**Surface energy, work function, density of states near the Fermi level and mean nearest-neighbour distance of films with (001) faces**

Below are the surface energy, work function, density of states near the Fermi level and mean nearest-neighbour distance of 6 films with (001) faces. The calculations used PBE as implemented in GPAW 26.7.0.

\begin{tabular}{lrrrrrr}
\hline
crystal & crystal structure & film & surface energy (J/m²) & work function (eV) & DOS within 0.2 eV of the Fermi level (states/eV per atom) & mean nearest-neighbour distance (Å) \\
\hline
ScSb(001) & rock salt & 8.8 Å & 0.5 & 4.15 & 0.19 & 2.887 \\
S(001) & Cmmm & 10.3 Å & 0.0 & 5.95 & 0.52 & 2.348 \\
PdGe(001) & Pnma & 6.3 Å & 1.2 & 4.36 & 0.52 & 2.511 \\
NbW(001) & P2\_1/m & 10.6 Å & 2.8 & 3.67 & 0.92 & 2.689 \\
Co(001) & fcc & 8.8 Å & 2.5 & 4.62 & 1.18 & 2.458 \\
Pd(001) & fcc & 7.9 Å & 1.5 & 5.08 & 2.19 & 2.765 \\
\hline
\end{tabular}

The surface energy and the density of states near the Fermi level tend to rise together: a higher surface energy usually comes with a higher density of states near the Fermi level. NbW(001) and Pd(001) run counter to this tendency. The surface energy of NbW(001) (2.8 J/m²) exceeds that of Pd(001) (1.5 J/m²), whereas the density of states near the Fermi level of NbW(001) (0.92 states/eV per atom) is lower than that of Pd(001) (2.19 states/eV per atom). The density of states near the Fermi level is highest for Pd(001), at 2.19 states/eV per atom, and lowest for ScSb(001), at 0.19 states/eV per atom.